Each row of the table is one of 18 films with (001) faces, with its work function and surface energy as obtained from PBEsol calculations in SIESTA.

| crystal | crystal structure | film | work function (eV) | surface energy (J/m²) |
|---|---|---|---|---|
| CuAuSn(001) | I4/mmm | 6.5 Å | 4.451 | 0.89 |
| VNiPt(001) | C2/c | 10.7 Å | 4.832 | 2.59 |
| TiN(001) | rock salt | 14.7 Å | 2.817 | 1.60 |
| PtP2(001) | Pa-3 | 8.5 Å | 5.202 | 1.83 |
| Ti2SiGe3(001) | P2/c | 4.3 Å | 3.721 | 1.68 |
| Ni(001) | fcc | 8.7 Å | 4.622 | 3.07 |
| TiSi2(001) | Cmcm | 5.4 Å | 4.360 | 2.02 |
| NbPS(001) | Immm | 6.0 Å | 4.838 | 1.67 |
| CoNiSi2(001) | P2_1 | 4.4 Å | 4.728 | 1.78 |
| RuSi(001) | P2_13 | 7.0 Å | 4.725 | 2.57 |
| CoRh(001) | C2/m | 8.6 Å | 4.580 | 2.88 |
| Ti(001) | fcc | 4.1 Å | 3.469 | 1.75 |
| WO2(001) | P4_2/mnm | 6.7 Å | 3.806 | 1.93 |
| Co2Ni2Cu(001) | Immm | 18.6 Å | 4.128 | 3.35 |
| PtSi(001) | Pnma | 11.8 Å | 4.710 | 1.88 |
| HfNi(001) | Cmcm | 6.0 Å | 3.596 | 2.52 |
| NiAs2(001) | C2/c | 10.5 Å | 4.838 | 1.20 |
| Co2Cu(001) | P2/m | 12.1 Å | 4.909 | 2.37 |

Of the crystals in the table, PtP2(001) has the largest work function, at 5.202 eV, and TiN(001) has the smallest, at 2.817 eV. There is no clear connection here between the work function and the surface energy. Although NiAs2(001) and Co2Cu(001) are close in work function (4.838 eV and 4.909 eV), their surface energy is clearly not the same, at 1.20 J/m² for NiAs2(001) and 2.37 J/m² for Co2Cu(001).